Mean nearest-neighbour distance, band gap and ionisation energy for a set of films with (001) faces that contain oxygen

Table entries give the mean nearest-neighbour distance, band gap and ionisation energy for 12 films with (001) faces that contain oxygen. These values come from PBEsol calculations carried out in VASP 6.6.1.

```json
[
  {"crystal": "PbO2(001)", "crystal structure": "rutile", "film": "5.1 Å", "mean nearest-neighbour distance (Å)": 2.051, "band gap (eV)": 0.20, "ionisation energy (eV)": 6.325},
  {"crystal": "SnO2(001)", "crystal structure": "Pbcn", "film": "5.3 Å", "mean nearest-neighbour distance (Å)": 2.007, "band gap (eV)": 0.96, "ionisation energy (eV)": 7.402},
  {"crystal": "In2O3(001)", "crystal structure": "C2/c", "film": "7.9 Å", "mean nearest-neighbour distance (Å)": 2.032, "band gap (eV)": 1.40, "ionisation energy (eV)": 6.381},
  {"crystal": "TiO2(001)", "crystal structure": "–", "film": "7 Å, Ti at the surface", "mean nearest-neighbour distance (Å)": 1.866, "band gap (eV)": 1.54, "ionisation energy (eV)": 5.698},
  {"crystal": "Zr2N2O(001)", "crystal structure": "–", "film": "8 Å, O at the surface", "mean nearest-neighbour distance (Å)": 2.036, "band gap (eV)": 1.68, "ionisation energy (eV)": 5.426},
  {"crystal": "Mg3Ge2O5(001)", "crystal structure": "–", "film": "10 Å, Ge at the surface", "mean nearest-neighbour distance (Å)": 2.069, "band gap (eV)": 1.89, "ionisation energy (eV)": 5.084},
  {"crystal": "AlGaO3(001)", "crystal structure": "C2/m", "film": "22.2 Å", "mean nearest-neighbour distance (Å)": 1.799, "band gap (eV)": 1.94, "ionisation energy (eV)": 6.691},
  {"crystal": "Y2O3(001)", "crystal structure": "P-42_1c", "film": "8.8 Å", "mean nearest-neighbour distance (Å)": 2.086, "band gap (eV)": 2.41, "ionisation energy (eV)": 4.065},
  {"crystal": "LaGaO3(001)", "crystal structure": "Pnma", "film": "11.0 Å", "mean nearest-neighbour distance (Å)": 2.035, "band gap (eV)": 2.53, "ionisation energy (eV)": 6.140},
  {"crystal": "NbInO4(001)", "crystal structure": "P2/c", "film": "5.1 Å", "mean nearest-neighbour distance (Å)": 1.905, "band gap (eV)": 2.58, "ionisation energy (eV)": 6.952},
  {"crystal": "HfO2(001)", "crystal structure": "rutile", "film": "11.2 Å", "mean nearest-neighbour distance (Å)": 2.001, "band gap (eV)": 3.52, "ionisation energy (eV)": 5.490},
  {"crystal": "SrZrO3(001)", "crystal structure": "Pnma", "film": "8.6 Å", "mean nearest-neighbour distance (Å)": 2.114, "band gap (eV)": 3.55, "ionisation energy (eV)": 5.831}
]
```

In this table, the ionisation energy and the band gap show no clear relation. With ionisation energies of 5.426 eV and 5.490 eV, Zr2N2O(001) and HfO2(001) are close in ionisation energy. In band gap they are far apart, at 1.68 eV and 3.52 eV. The band gap ranges from 0.20 eV for PbO2(001) to 3.55 eV for SrZrO3(001).